The table below lists the effective electron mass, mean nearest-neighbour distance and minimum direct gap of 11 crystals of four elements, all calculated with r2SCAN in GPAW. It should be kept in mind that some of these crystals exist only on paper, and calculations like these cannot show whether they can be made.

| crystal | electron mass (mₑ) | mean nearest-neighbour distance (Å) | minimum direct gap (eV) |
|---|---|---|---|
| Cs2NaYF6 (Fm-3m) | 0.457 | 2.3931 | 8.100 |
| SrTl2PbI6 (C2/m) | 0.388 | 3.2930 | 2.859 |
| K2SnPbCl6 (P4/mmm) | 0.231 | 2.9973 | 1.443 |
| LuYAl2O6 (R3) | 0.494 | 1.9989 | 4.978 |
| AlCuSeS (Pmm2) | 0.215 | 2.3154 | 1.519 |
| MgZn2CdO4 (Pm) | 0.218 | 1.9886 | 1.191 |
| LuScB2S6 (R-3) | 1.057 | 1.9822 | 2.374 |
| AlAgTeS (Pmm2) | 0.192 | 2.5421 | 0.319 |
| AlGaIn2As4 (P-42m) | 0.056 | 2.5144 | 0.756 |
| Al2GaInN4 (P-42m) | 0.223 | 1.9466 | 2.383 |
| CsPbI2Br (P4/mmm) | 0.183 | 3.3236 | 1.687 |

Crystals with a larger minimum direct gap mostly have a larger effective electron mass as well, although the trend is not strict. One exception to this is CsPbI2Br, which has a larger minimum direct gap than MgZn2CdO4 (1.687 eV against 1.191 eV), yet its effective electron mass of 0.183 mₑ is smaller than the 0.218 mₑ of MgZn2CdO4. LuScB2S6 and Al2GaInN4 match closely in minimum direct gap (2.374 eV versus 2.383 eV) but are well apart in effective electron mass, where LuScB2S6 has 1.057 mₑ and Al2GaInN4 has 0.223 mₑ.